For 9 films with (001) faces, the surface energy, mean nearest-neighbour distance and work function were calculated with PBEsol in VASP 6.6.1 and are given in the table.

\begin{tabular}{lrrrrr}
\hline
crystal & crystal structure & film & surface energy (J/m²) & mean nearest-neighbour distance (Å) & work function (eV) \\
\hline
CoIr(001) & C2/m & 8.6 Å & 3.38 & 2.482 & 5.26 \\
IrO2(001) & rutile & 4.7 Å & 2.92 & 1.905 & 4.85 \\
NiB(001) & Cmcm & 5.9 Å & 2.83 & 1.920 & 5.27 \\
CoIr2(001) & C2/c & 4.3 Å & 2.54 & 2.529 & 5.41 \\
RuSi(001) & P2\_13 & 4.7 Å & 2.32 & 2.381 & 4.70 \\
Ti2MoSi6(001) & C222 & 13.0 Å & 2.19 & 2.540 & 3.74 \\
TiSi2(001) & Cmcm & 3.6 Å & 1.95 & 2.442 & 4.34 \\
Ag(001) & fcc & 12.2 Å & 1.09 & 2.845 & 4.35 \\
CaSi(001) & Cmcm & 7.7 Å & 0.94 & 2.725 & 3.49 \\
\hline
\end{tabular}

The work function mostly increases along with the surface energy. This does not hold for CoIr(001) and CoIr2(001). The surface energy of CoIr(001) is higher, 3.38 J/m² against 2.54 J/m², while its work function is smaller, 5.26 eV against 5.41 eV. A further exception is found for Ti2MoSi6(001) and Ag(001): the surface energy of Ti2MoSi6(001) is higher (2.19 J/m² against 1.09 J/m²), yet its work function is smaller than that of Ag(001) (3.74 eV against 4.35 eV).